**Formation energy and minimum direct gap for a set of crystals that contain hafnium**

For 9 crystals that contain hafnium, we calculated the formation energy and minimum direct gap using TPSS as implemented in VASP 6.6.1, and the results are collected here.

\begin{tabular}{lrr}
\hline
crystal & formation energy (eV/atom) & minimum direct gap (eV) \\
\hline
Hf2GeN4 (P-3m1) & -0.7501 & 0.59 \\
HfSe2 (Pca2\_1) & -1.2168 & 1.20 \\
HfSnN2F2 (P-4m2) & -1.6284 & 1.74 \\
Hf2TiPb3O9 (Pm) & -2.5498 & 2.55 \\
Sr2HfTiO6 (Fm-3m) & -3.3179 & 2.57 \\
Sr3Hf2SnO9 (P4/mmm) & -3.0491 & 3.41 \\
HfZnO3 (R3c) & -2.6829 & 3.57 \\
SrHfO3 (cubic perovskite) & -3.4307 & 4.19 \\
HfSiO4 (Imm2) & -3.1142 & 5.13 \\
\hline
\end{tabular}

In this set, the minimum direct gap spans 0.59 eV (Hf2GeN4) to 5.13 eV (HfSiO4). As a general tendency, the minimum direct gap is smaller in crystals whose formation energy is higher. Compare HfZnO3 and Sr2HfTiO6: the formation energy is higher for HfZnO3 (-2.6829 eV/atom against -3.3179 eV/atom), while the minimum direct gap of HfZnO3 is larger (3.57 eV against 2.57 eV). On average, the minimum direct gap is 3.57 eV for the 6 crystals that contain oxygen and 1.18 eV for the others. These results do not tell us if every crystal listed can be made. Some exist only on paper.